Calculated change in volume per atom and distance to the site's neighbours for point defects in crystals that contain silicon

This entry records change in volume per atom and distance to the site's neighbours of 8 point defects in crystals that contain silicon. The values were calculated with PET-OMat-S+D3(BJ), using UPET 0.3.1.

```
crystal	crystal structure	defect	change in volume (%)	mean distance to neighbours (Å)
MgZnSiO4	Imma	Sb-doped, cell of 28 atoms	5.79	1.981
Cs2SiF6	Fm-3m	Sb-doped, cell of 36 atoms	3.02	2.059
MgZnSiGeO6	R3	Cd-doped, cell of 40 atoms	2.62	2.250
SiC3	R3m	P-doped, −0.75% biaxial strain in the (0001) plane, cell of 28 atoms	1.60	1.936
SiC	wurtzite	B-doped, cell of 36 atoms	1.28	1.923
SiGe7	P3m1	As-doped, cell of 72 atoms	0.05	2.488
TiSiO4	Pnc2	V-doped, cell of 24 atoms	-0.24	1.948
Si3SnC4	R3m	Ge-doped, cell of 32 atoms	-2.08	1.954
```

At the top of the range in distance to the site's neighbours stood As-doped SiGe7 with 2.488 Å, and at the bottom B-doped SiC with 1.923 Å. The change in volume per atom and the distance to the site's neighbours did not follow each other in any clear way here. Averaged over the 3 crystals that contain carbon, the distance to the site's neighbours was 1.938 Å. For the rest it was 2.145 Å.